For 14 films with (010) faces I computed the ionisation energy, surface energy, mean nearest-neighbour distance and band gap with r2SCAN+D3(BJ) in the unnamed code, and the results are collected in the table below.

```json
[
  {"crystal": "KNa2Cl3(010)", "crystal structure": "Immm", "film": "11.8 Å", "ionisation energy (eV)": 6.693, "surface energy (J/m²)": 0.2, "mean nearest-neighbour distance (Å)": 2.83, "band gap (eV)": 5.8},
  {"crystal": "SrAgBiSe3(010)", "crystal structure": "P2_1/m", "film": "10.4 Å", "ionisation energy (eV)": 5.572, "surface energy (J/m²)": 0.6, "mean nearest-neighbour distance (Å)": 2.74, "band gap (eV)": 1.7},
  {"crystal": "AlGaInAs3(010)", "crystal structure": "Imm2", "film": "10.4 Å", "ionisation energy (eV)": 5.193, "surface energy (J/m²)": 0.8, "mean nearest-neighbour distance (Å)": 2.47, "band gap (eV)": 1.0},
  {"crystal": "Al2GaAsP2(010)", "crystal structure": "Imm2", "film": "3.9 Å", "ionisation energy (eV)": 5.846, "surface energy (J/m²)": 0.9, "mean nearest-neighbour distance (Å)": 2.30, "band gap (eV)": 2.3},
  {"crystal": "Nb2O5(010)", "crystal structure": "Pmmn", "film": "19.3 Å", "ionisation energy (eV)": 6.080, "surface energy (J/m²)": 0.9, "mean nearest-neighbour distance (Å)": 1.86, "band gap (eV)": 1.6},
  {"crystal": "YTaO4(010)", "crystal structure": "P2/c", "film": "5.5 Å", "ionisation energy (eV)": 7.966, "surface energy (J/m²)": 0.9, "mean nearest-neighbour distance (Å)": 1.94, "band gap (eV)": 5.3},
  {"crystal": "ScTaO4(010)", "crystal structure": "P2/c", "film": "17.0 Å", "ionisation energy (eV)": 7.319, "surface energy (J/m²)": 1.3, "mean nearest-neighbour distance (Å)": 1.93, "band gap (eV)": 4.6},
  {"crystal": "NbAlO4(010)", "crystal structure": "Pbcn", "film": "11.3 Å", "ionisation energy (eV)": 7.129, "surface energy (J/m²)": 1.4, "mean nearest-neighbour distance (Å)": 1.83, "band gap (eV)": 3.2},
  {"crystal": "SiGeO4(010)", "crystal structure": "Cmmm", "film": "12.2 Å", "ionisation energy (eV)": 8.125, "surface energy (J/m²)": 1.5, "mean nearest-neighbour distance (Å)": 1.78, "band gap (eV)": 3.2},
  {"crystal": "Ga2SiGeO7(010)", "crystal structure": "Cm", "film": "8.1 Å", "ionisation energy (eV)": 7.749, "surface energy (J/m²)": 1.7, "mean nearest-neighbour distance (Å)": 1.73, "band gap (eV)": 2.9},
  {"crystal": "SiGeSnN4(010)", "crystal structure": "P2_1/m", "film": "7.8 Å", "ionisation energy (eV)": 5.865, "surface energy (J/m²)": 2.2, "mean nearest-neighbour distance (Å)": 1.77, "band gap (eV)": 0.5},
  {"crystal": "MgZnO2(010)", "crystal structure": "C2/m", "film": "7.5 Å", "ionisation energy (eV)": 4.909, "surface energy (J/m²)": 2.4, "mean nearest-neighbour distance (Å)": 2.03, "band gap (eV)": 1.4},
  {"crystal": "Lu3InN4(010)", "crystal structure": "C2/m", "film": "8.3 Å", "ionisation energy (eV)": 3.495, "surface energy (J/m²)": 2.8, "mean nearest-neighbour distance (Å)": 2.22, "band gap (eV)": 0.6},
  {"crystal": "Sc4AlGaN6(010)", "crystal structure": "C2/m", "film": "13.8 Å", "ionisation energy (eV)": 3.400, "surface energy (J/m²)": 3.2, "mean nearest-neighbour distance (Å)": 2.10, "band gap (eV)": 0.9}
]
```

The band gap is largest for KNa2Cl3(010), at 5.8 eV, and smallest for SiGeSnN4(010), at 0.5 eV. On the whole, a higher ionisation energy goes along with a larger band gap in this set. This does not hold for SiGeSnN4(010) and MgZnO2(010): the ionisation energy of SiGeSnN4(010) is higher (5.865 eV compared with 4.909 eV), but its band gap is smaller, 0.5 eV against 1.4 eV. Averaged over the 3 entries that contain nitrogen, the band gap is 0.7 eV, while the remaining crystals average 3.0 eV.